Ionisation energy, band gap and electron affinity of films that contain indium

Entries: 8 films that contain indium. For each, ionisation energy, band gap and electron affinity as calculated with HSE06@PBE (GPAW). Structures relaxed beforehand with LDA.

```
crystal	crystal structure	film	ionisation energy (eV)	band gap (eV)	electron affinity (eV)
In2O3(0001)	R-3c	4.8 Å	6.65	2.75	3.9
In2S3(0001)	R-3c	5.8 Å	6.46	2.36	4.1
GaInN2(11-20)	P3m1	10.0 Å	6.02	1.74	4.3
InP(110)	–	12 Å, P at the surface	5.56	1.79	3.8
Al2In2As3P(010)	Cm	10.2 Å	5.51	1.45	4.1
AlGaInAs3(11-20)	–	8 Å, As at the surface	5.46	1.69	3.8
Al2Ga2In2SbAs5(11-20)	–	8 Å, Sb at the surface	5.31	1.57	3.7
In3AsP2(110)	–	12 Å, As at the surface	5.29	1.64	3.6
```

In2O3(0001) has the largest band gap in the table, 2.75 eV. Al2In2As3P(010) has the smallest, 1.45 eV. Where the ionisation energy is higher, the band gap is mostly larger too. Al2In2As3P(010) vs In3AsP2(110): the ionisation energy of Al2In2As3P(010) is higher (5.51 eV vs 5.29 eV), its band gap smaller (1.45 eV vs 1.64 eV). Contrary to the trend. Averaged over the 4 crystals that contain arsenic, the band gap is 1.59 eV. Over the rest it is 2.16 eV.